# Calculated bulk modulus and Poisson's ratio of crystals of space group R3

This table gives the bulk modulus and Poisson's ratio of 9 crystals of space group R3, as obtained from SevenNet-l3i5 calculations carried out in SevenNet.

| crystal | bulk modulus (GPa) | Poisson's ratio |
|---|---|---|
| ScAlO3 | 160.3 | 0.2653 |
| AlFeBi2O6 | 102.5 | 0.2655 |
| ScAlGaInO6 | 183.6 | 0.3053 |
| Al2Hg3S6 | 35.6 | 0.3192 |
| Y3GaO6 | 138.7 | 0.3208 |
| ScAlGaInS6 | 83.3 | 0.3452 |
| Co3NiO6 | 155.4 | 0.3543 |
| ScAlGaInSe6 | 60.3 | 0.3680 |
| Ti2FeNiO6 | 167.8 | 0.3881 |

In this table, the bulk modulus and the Poisson's ratio show no clear relation to each other. If the table is split into the 6 crystals that contain aluminium and the others, the mean Poisson's ratio is 0.3114 for the first group and 0.3544 for the second. The Poisson's ratio ranges from 0.2653 for ScAlO3 to 0.3881 for Ti2FeNiO6. The calculations do not establish that every crystal listed can be made, and some of them exist only on paper.